The bulk modulus and elastic constant C13 given here for 14 crystals of space group R3m come from SevenNet-0+D3(BJ) calculations in SevenNet.

| crystal | bulk modulus (GPa) | C13 (GPa) |
|---|---|---|
| InSbTe2S | 42.38 | 32.3 |
| BiSb3Te3Se3 | 42.76 | 34.5 |
| ScSb3Te3Se3 | 41.22 | 31.6 |
| Zn5Hg2Te6S | 47.16 | 36.1 |
| Al2AsP | 87.31 | 59.1 |
| Bi2Se3 | 42.97 | 31.9 |
| Y2ScInN4 | 162.92 | 100.9 |
| GaIn4P5 | 64.77 | 44.4 |
| BiSbTe2S | 46.87 | 38.9 |
| Bi2Te3 | 35.75 | 27.9 |
| ZnGaTlO4 | 156.39 | 124.4 |
| InS | 36.06 | 14.8 |
| InTe | 22.58 | 11.2 |
| Si6GeC7 | 216.66 | 103.6 |

As a rule, the elastic constant C13 is higher where the bulk modulus is higher. Against this, Zn5Hg2Te6S has a higher bulk modulus than BiSbTe2S (47.16 GPa against 46.87 GPa) but a lower elastic constant C13 (36.1 GPa against 38.9 GPa).

The 7 crystals that contain tellurium have a mean bulk modulus of 39.82 GPa, the others one of 109.58 GPa. Si6GeC7 has the highest bulk modulus in the table (216.66 GPa), InTe the lowest bulk modulus (22.58 GPa).